For 9 crystals of space group Cmmm I calculated the mean nearest-neighbour distance and density with PBE, using VASP 6.6.1. The results are in the table below. Mean atomic masses are not from the calculations but from the formulas.

```
crystal   mean atomic mass (u)  mean nearest-neighbour distance (Å)  density (g/cm³)
Mg2TiB6                     18                                1.982             3.25
Al7Cu                       32                                2.736             3.31
Ta2MoS8                     65                                2.342             4.21
YSc6InN8                    37                                2.263             5.00
Ti4ZnCd                     62                                2.819             5.89
RuSnSe4                     89                                2.536             6.01
YAlIn2N4                    50                                2.217             6.78
TiTa3                      148                                2.852            13.60
Ta8N5                      117                                2.180            15.25
```

Where the density is higher, the mean atomic mass is usually higher too. One case against the trend: for YAlIn2N4 the density is 6.78 g/cm³ and the mean atomic mass is 50 u, for Ta2MoS8 the density is 4.21 g/cm³ and the mean atomic mass is 65 u. The higher density here comes with the lower mean atomic mass.

Although the atoms of Ta2MoS8 are heavier than those of YAlIn2N4, Ta2MoS8 has the lower density, because its volume per atom is larger (25.59 Å³ against 12.29 Å³). Since density is mean atomic mass divided by volume per atom, this fully accounts for it. Averaged over the 3 crystals that contain tantalum, the density is 11.02 g/cm³, against 5.04 g/cm³ for the rest. The highest density in the table belongs to Ta8N5 (15.25 g/cm³), the lowest to Mg2TiB6 (3.25 g/cm³).